# Rhodium-doped crystals, calculated maximum atomic spin moment and gap between filled and empty levels

Listed are 14 rhodium-doped crystals with their maximum atomic spin moment and gap between filled and empty levels, as calculated with r2SCAN in VASP.

| crystal | crystal structure | defect | max. spin moment of an atom (μB) | gap between filled and empty levels (eV) |
|---|---|---|---|---|
| GaFe2AgTe4 | I-42m | Rh-doped, cell of 32 atoms | 3.30 | 0.05 |
| WO3 | P4/ncc | Rh-doped, cell of 32 atoms | 1.15 | 0.00 |
| ZnS | P6_3mc | Rh-doped, cell of 36 atoms | 1.80 | 0.83 |
| SrTiO3 | I4/mcm | Rh-doped, cell of 40 atoms | 0.61 | 0.05 |
| HfO2 | P4_2/nmc | Rh-doped, cell of 24 atoms | 0.70 | 0.96 |
| PbTe | rock salt | Rh-doped, cell of 32 atoms | 0.54 | 0.00 |
| Na2PdC2 | P-3m1 | Rh-doped, cell of 30 atoms | 0.68 | 0.00 |
| ZnO | wurtzite | Rh-doped, cell of 36 atoms | 2.17 | 0.39 |
| GaN | wurtzite | Rh-doped, cell of 36 atoms | 1.26 | 0.00 |
| ZrO2 | P2_1/c | Rh-doped, cell of 24 atoms | 0.64 | 0.51 |
| TiO2 | P4_2/mnm | Rh-doped, cell of 48 atoms | 0.60 | 0.19 |
| MgO | rock salt | Rh-doped, cell of 54 atoms | 0.79 | 1.00 |
| InCuSe2 | I-42d | Rh-doped, cell of 32 atoms | 1.28 | 0.00 |
| Si2N2O | Cmc2_1 | Rh-doped, cell of 30 atoms | 0.54 | 1.02 |

There is no evident relation between the maximum atomic spin moment and the gap between filled and empty levels among the crystals listed.